Crystals of space group P4/mmm, calculated density and mean nearest-neighbour distance

For 10 crystals of space group P4/mmm, the density and mean nearest-neighbour distance were calculated at the r2SCAN level in VASP. The results are tabulated below.

| crystal | density (g/cm³) | mean nearest-neighbour distance (Å) |
|---|---|---|
| Ca2TiNbO6 | 4.322 | 2.098 |
| KNaNb2O6 | 4.557 | 2.149 |
| MgHf2IN3 | 8.779 | 2.271 |
| Ba3HfPb2O9 | 8.295 | 2.282 |
| BaNbPO2 | 5.630 | 2.342 |
| Lu2Ga8Cu | 8.315 | 2.723 |
| Cs2GaTlCl6 | 3.984 | 2.803 |
| TiAl | 3.872 | 2.814 |
| Ge3SnTe2S2 | 5.455 | 2.859 |
| CdPb | 9.865 | 3.334 |

Sorting the entries by density did not bring any order into the mean nearest-neighbour distance. Averaged over the 3 crystals that contain niobium, the density was 4.836 g/cm³. For the rest it was 6.938 g/cm³. Of all entries, CdPb had the highest density (9.865 g/cm³) and TiAl the lowest (3.872 g/cm³).